### Table of band gaps for crystals that contain germanium

Below, the band gaps are listed for 8 crystals that contain germanium. These values were obtained from calculations with optB86b-vdW in VASP. Structural relaxation had been carried out beforehand with PBEsol. Unlike the other columns, the mean atomic mass follows from the formula and not from the calculations.

```json
[
  {"crystal": "Si4Ge6SnPb", "structure": "Pmm2", "band gap (eV)": 0.00, "mean atomic mass (u)": 73},
  {"crystal": "GeSn2C", "structure": "P6_3mc", "band gap (eV)": 0.00, "mean atomic mass (u)": 81},
  {"crystal": "SiGe2Sn3", "structure": "Imm2", "band gap (eV)": 0.00, "mean atomic mass (u)": 88},
  {"crystal": "CoPt4Ru2Si2Ge2", "structure": "P3m1", "band gap (eV)": 0.00, "mean atomic mass (u)": 113},
  {"crystal": "Ge2TeS", "structure": "R3m", "band gap (eV)": 0.37, "mean atomic mass (u)": 76},
  {"crystal": "K3LiGe4", "structure": "Pnma", "band gap (eV)": 1.17, "mean atomic mass (u)": 52},
  {"crystal": "Ge3N4", "structure": "I-43d", "band gap (eV)": 1.95, "mean atomic mass (u)": 39},
  {"crystal": "Si2GeN4", "structure": "Pm", "band gap (eV)": 3.71, "mean atomic mass (u)": 26}
]
```

Averaged over the 3 crystals that contain tin, the band gap comes to 0.00 eV. The other crystals give a mean of 1.44 eV. A tendency can be seen for the band gap to be smaller where the mean atomic mass is higher. Against this tendency, Ge2TeS has a higher mean atomic mass than Si4Ge6SnPb (76 u against 73 u) and still a larger band gap (0.37 eV against 0.00 eV).